# Computed maximum zone-centre phonon frequency without LO shift and lattice thermal conductivity at 300 K across crystals that contain sulfur

We ran r2SCAN calculations in the unnamed plane-wave code for 9 crystals that contain sulfur, and the table shows the resulting maximum zone-centre phonon frequency without LO shift and lattice thermal conductivity at 300 K.

\begin{tabular}{lrrr}
\hline
crystal & structure & max. phonon at Γ, no LO shift (cm⁻¹) & lattice thermal conductivity at 300 K (W/(m K)) \\
\hline
ZnCu2GeS4 & I-4 & 367.0 & 8.47 \\
Zn2AlCuS4 & I-42m & 435.3 & 12.14 \\
CdZnS2 & P3m1 & 339.8 & 6.84 \\
MgHg2S3 & Imm2 & 345.6 & 1.29 \\
Sr3SeS2 & P-3m1 & 258.8 & 6.95 \\
CdZnS2 & I-42d & 315.7 & 10.69 \\
CuAsS2 & Pnma & 383.8 & 2.86 \\
CdS & wurtzite & 295.3 & 14.74 \\
CuBiS2 & Pnma & 321.0 & 2.77 \\
\hline
\end{tabular}

Among the crystals in the table, Zn2AlCuS4 has the highest maximum zone-centre phonon frequency without LO shift at 435.3 cm⁻¹, and Sr3SeS2 has the lowest at 258.8 cm⁻¹. We see no clear connection between maximum zone-centre phonon frequency without LO shift and lattice thermal conductivity at 300 K across these crystals. For CdZnS2 (I-42d) and CuBiS2 the maximum zone-centre phonon frequency without LO shift is almost the same (315.7 cm⁻¹ versus 321.0 cm⁻¹), yet the lattice thermal conductivity at 300 K of CdZnS2 (I-42d) is 10.69 W/(m K) and that of CuBiS2 is 2.77 W/(m K).